For this exercise we take 11 point defects in crystals that contain caesium and tabulate their distance to the site's neighbours, change in volume per atom and substitution energy, values that were calculated with SevenNet-0 using SevenNet 0.13.0.

```
crystal    crystal structure                      defect  mean distance to neighbours (Å)  change in volume (%)  substitution energy (eV)
Cs3AlF6                Fm-3m   H-doped, cell of 40 atoms                             1.76                 0.288                      4.87
Cs2ZnBr4                Pnma  Te-doped, cell of 28 atoms                             2.57                 2.015                      2.32
CsHSO4                P2_1/c   F-doped, cell of 28 atoms                             1.72                 3.921                      0.42
CsRbSnI6               F-43m  Ga-doped, cell of 36 atoms                             2.81                -1.471                      0.34
CsPH2O4               P2_1/m  Si-doped, cell of 32 atoms                             1.64                 2.853                      0.29
Cs2NaInF6              Fm-3m   K-doped, cell of 40 atoms                             2.51                 3.568                      0.04
CsCdF3      cubic perovskite  Rb-doped, cell of 40 atoms                             3.19                -0.503                      0.00
CsCl               rock salt  Rb-doped, cell of 32 atoms                             3.36                -0.005                     -0.01
Cs3TaO8                I-42m  Cl-doped, cell of 24 atoms                             2.55                11.330                     -0.72
Cs2SnCl6               Fm-3m  Ba-doped, cell of 36 atoms                             3.54                -3.255                     -2.01
Cs2PtBr6               Fm-3m   V-doped, cell of 36 atoms                             2.49                 0.300                     -2.21
```

The distance to the site's neighbours is largest for Ba-doped Cs2SnCl6, at 3.54 Å, and smallest for Si-doped CsPH2O4, at 1.64 Å. The change in volume per atom and the distance to the site's neighbours tend to move in opposite directions: where the change in volume per atom is larger, the distance to the site's neighbours is usually smaller. A case that runs against it is Cl-doped Cs3TaO8, whose change in volume per atom of 11.330 % exceeds the 0.288 % of H-doped Cs3AlF6, while its distance to the site's neighbours of 2.55 Å is larger than the value for H-doped Cs3AlF6, 1.76 Å. The same kind of reversal occurs for Rb-doped CsCl relative to Ga-doped CsRbSnI6. Here Rb-doped CsCl is the crystal with the larger change in volume per atom, -0.005 % as opposed to -1.471 %, while its distance to the site's neighbours turns out to be larger than that of Ga-doped CsRbSnI6 (3.36 Å against 2.81 Å). For the 3 crystals that contain oxygen, the distance to the site's neighbours averages 1.97 Å, whereas the remaining crystals have a mean of 2.78 Å. Each defect is neutral, and its energy is calculated for atoms exchanged with the pure elements.